**Calculated band gap, density of states near the Fermi level, lattice parameter c and density for crystals of space group Cmmm**

This log entry collects the band gap, density of states near the Fermi level, lattice parameter c and density of 6 crystals of space group Cmmm, calculated at the PBE+D3(BJ) level in the unnamed code.

\begin{tabular}{lrrrr}
\hline
crystal & band gap (eV) & DOS within 0.2 eV of the Fermi level (states/eV per atom) & c (Å) & density (g/cm³) \\
\hline
AuBiH4 & 0.0 & 0.2 & 3.165 & 9.0 \\
Ga2CdPb2 & 0.0 & 0.5 & 3.072 & 8.6 \\
Ga2CdBi2 & 0.0 & 0.5 & 3.078 & 8.5 \\
CuBiH4 & 0.0 & 0.2 & 3.036 & 7.0 \\
Ga2CdSb2 & 0.0 & 0.5 & 2.947 & 6.9 \\
Ga2CdAs2 & 0.0 & 0.4 & 2.708 & 6.5 \\
\hline
\end{tabular}

On the whole, lattice parameter c and density rise together. Where the lattice parameter c is larger, the density is mostly higher too. Not every pair follows the tendency. The lattice parameter c of Ga2CdBi2 is larger than that of Ga2CdPb2 (3.078 Å versus 3.072 Å), while its density of 8.5 g/cm³ is lower than the 8.6 g/cm³ of Ga2CdPb2. Among the 3 crystals that contain bismuth, the mean lattice parameter c comes to 3.093 Å, while the others have a mean of 2.909 Å.